The table below lists distance to the site's neighbours and density of states near the Fermi level for 11 gallium-doped crystals, calculated with PBEsol in the unnamed plane-wave code.

| crystal | crystal structure | defect | mean distance to neighbours (Å) | DOS within 0.4 eV of the Fermi level (states/eV per atom) |
|---|---|---|---|---|
| Ti3AlC | Pm-3m | Ga-doped, cell of 40 atoms | 2.91 | 0.654 |
| Ti2Si3Ge | C222 | Ga-doped, cell of 24 atoms | 2.85 | 0.396 |
| TaGe2 | P6_222 | Ga-doped, cell of 27 atoms | 2.77 | 0.319 |
| Al3Cu2Ru | Pmma | Ga-doped, cell of 24 atoms | 2.73 | 0.315 |
| ZrHfTi2Si4 | P-1 | Ga-doped, cell of 32 atoms | 2.67 | 0.371 |
| WSiGe | I4mm | Ga-doped, cell of 27 atoms | 2.67 | 0.225 |
| W2MoSi4Ge2 | Cm | Ga-doped, cell of 27 atoms | 2.66 | 0.201 |
| AlPd | CsCl type | Ga-doped, cell of 32 atoms | 2.65 | 0.338 |
| Lu2Zn17 | R-3m | Ga-doped, cell of 38 atoms | 2.60 | 0.216 |
| Co3Si | P6_3/mmc | Ga-doped, cell of 24 atoms | 2.48 | 1.364 |
| FeHO2 | Pmn2_1 | Ga-doped, cell of 32 atoms | 1.97 | 0.455 |

I see no consistent connection between density of states near the Fermi level and distance to the site's neighbours in these data. Mean distance to the site's neighbours: 2.81 Å for the 3 crystals that contain titanium, 2.57 Å for the remaining ones.